For 11 crystals of space group P3m1, we calculated the formation energies with PBEsol, using Quantum ESPRESSO. The results are collected in the table below. Unlike the other columns, the mean atomic mass is fixed by the formula and was not calculated.

| crystal | formation energy (eV/atom) | mean atomic mass (u) |
|---|---|---|
| Si4Ge7Sn5 | 0.1096 | 75.9 |
| NbSi7C8 | -0.1586 | 24.1 |
| Hg2SeS | -0.1778 | 128.1 |
| Ga5InAs5P | -0.2818 | 72.4 |
| MgZn2AsP | -0.3396 | 52.2 |
| NbVC | -0.4917 | 52.0 |
| AlInB4N6 | -0.6226 | 22.4 |
| VMoN2 | -0.6924 | 43.7 |
| ScGaAsN | -0.8955 | 50.9 |
| TiTeSe | -0.9396 | 84.8 |
| MgZn4Cd3O8 | -1.4132 | 46.9 |

For these crystals, knowing the mean atomic mass says little about the formation energy.